## The maximum zone-centre phonon frequency without LO shift, mean nearest-neighbour distance and density of some crystals that contain nitrogen

We calculated the maximum zone-centre phonon frequency without LO shift, mean nearest-neighbour distance and density of 11 crystals that contain nitrogen with PBE. The calculations were run in VASP. The results are in the table.

```
crystal	max. phonon at Γ, no LO shift (cm⁻¹)	mean nearest-neighbour distance (Å)	density (g/cm³)
Sc2BiN3 (Immm)	490.4	2.26	7.03
YAlN2 (I4_1/amd)	630.8	2.05	4.96
Zr3N4 (I-43d)	749.0	2.08	4.87
Pb3SbN (Pm-3m)	71.8	2.77	9.41
SnPN3 (Amm2)	1049.4	1.73	4.52
YSc4N5 (R-3m)	612.3	2.29	4.63
AlBN2 (P-6m2)	1189.3	1.67	2.67
CoN (zinc blende)	609.0	1.84	6.32
YAlB2N4 (Pm)	1187.8	1.63	3.79
Sc2BN3 (P-3m1)	730.9	2.09	4.16
NaFeN (P6_3mc)	668.6	2.07	3.98
```

Of all the crystals, AlBN2 has the highest maximum zone-centre phonon frequency without LO shift (1189.3 cm⁻¹). Pb3SbN has the lowest maximum zone-centre phonon frequency without LO shift (71.8 cm⁻¹). Crystals with a higher density mostly have a lower maximum zone-centre phonon frequency without LO shift. This is a trend, not a strict rule. Zr3N4 does not fit the trend when compared with NaFeN. It has the higher density of the two (4.87 g/cm³ and 3.98 g/cm³). However, its maximum zone-centre phonon frequency without LO shift is higher (749.0 cm⁻¹ and 668.6 cm⁻¹).